### Arsenic-doped crystals that contain silicon: substitution energy, distance to the site's neighbours and change in volume per atom from calculations

For 13 arsenic-doped crystals that contain silicon we calculated the substitution energy, distance to the site's neighbours and change in volume per atom with PET-OMat-S in UPET 0.3.1, and the table collects the results.

| crystal | crystal structure | defect | substitution energy (eV) | mean distance to neighbours (Å) | change in volume (%) |
|---|---|---|---|---|---|
| GeSiC2 | P-4m2 | As-doped, cell of 32 atoms | 2.56 | 2.226 | 4.66 |
| IrSi | Pnma | As-doped, cell of 32 atoms | 0.96 | 2.628 | 1.04 |
| RuSi | CsCl type | As-doped, cell of 32 atoms | 1.60 | 2.577 | 1.00 |
| Pt2SiGe | P2_1/m | As-doped, cell of 32 atoms | 0.94 | 2.729 | 0.95 |
| LaIrSi3 | I4mm | As-doped, cell of 25 atoms | −0.07 | 2.676 | 0.83 |
| RuWSi | P-62m | As-doped, cell of 27 atoms | 1.17 | 2.377 | 0.68 |
| CoCuSi4 | R-3m | As-doped, +4.5% biaxial strain in the (0001) plane, cell of 24 atoms | 0.45 | 2.668 | 0.68 |
| Li2MgSi | P-43m | As-doped, cell of 32 atoms | −0.85 | 2.990 | 0.62 |
| Si2GeC | Cm | As-doped, cell of 24 atoms | −0.03 | 2.383 | 0.29 |
| Si5Ge3 | P-43m | As-doped, cell of 64 atoms | 0.23 | 2.467 | 0.23 |
| W4Si5Ge3 | Amm2 | As-doped, cell of 24 atoms | 0.39 | 2.711 | 0.19 |
| Si4Ge5Pb | I-4m2 | As-doped, cell of 50 atoms | 0.21 | 2.489 | 0.12 |
| La3Si2 | P4/mbm | As-doped, cell of 30 atoms | −1.17 | 2.886 | 0.00 |

In general, a larger change in volume per atom comes with a higher substitution energy in this table, with some exceptions. Not every pair fits. For As-doped LaIrSi3 the change in volume per atom is 0.83 % and for As-doped W4Si5Ge3 it is 0.19 %, so As-doped LaIrSi3 is ahead there. Its substitution energy, however, is lower: −0.07 eV for As-doped LaIrSi3, 0.39 eV for As-doped W4Si5Ge3. Of all the crystals here, As-doped GeSiC2 has the highest substitution energy, at 2.56 eV, and As-doped La3Si2 has the lowest, at −1.17 eV. The energies refer to neutral defects, where atoms are exchanged with the pure elements.